For 16 crystals that contain silicon, the table gives the density and mean nearest-neighbour distance calculated with PBEsol in ABINIT 10.8.3.

\begin{tabular}{lrrr}
\hline
crystal & structure & density (g/cm³) & mean nearest-neighbour distance (Å) \\
\hline
TiSiO4 & F-43m & 1.892 & 1.65 \\
SnSiO4 & F-43m & 2.603 & 1.66 \\
TiSiC2 & R3m & 3.577 & 1.93 \\
SiPbS4 & I-4 & 3.927 & 2.19 \\
SiGeSnCO8 & Imm2 & 4.222 & 1.58 \\
SiO2 & fluorite & 4.269 & 1.97 \\
LuScSi2O7 & C2 & 4.928 & 1.72 \\
ZrSiS & P4/nmm & 5.058 & 2.59 \\
Zr2SiGeO8 & Cmm2 & 5.384 & 1.87 \\
SiGe2SnO8 & P-1 & 6.025 & 1.84 \\
ScHfNi4Si4 & Cmmm & 7.085 & 2.37 \\
HfSiSn2O8 & Cmmm & 7.147 & 1.91 \\
ZrHfCo4Si4 & Cmmm & 7.845 & 2.35 \\
Ru4Si3Ge & R3 & 8.814 & 2.40 \\
PdPtSi & half-Heusler & 12.045 & 2.45 \\
W2SiGe & P-6m2 & 12.842 & 2.52 \\
\hline
\end{tabular}

The table shows a tendency for a larger mean nearest-neighbour distance to go along with a higher density. Not every pair follows this. For SiPbS4, the mean nearest-neighbour distance is larger than for SiGe2SnO8 (2.19 Å against 1.84 Å), but the density is lower (3.927 g/cm³ against 6.025 g/cm³).

With 12.842 g/cm³, W2SiGe has the highest density listed, while TiSiO4 has the lowest at 1.892 g/cm³. Of the crystals in the table, 8 contain oxygen. Their mean density is 4.559 g/cm³, while the remaining ones average 7.649 g/cm³.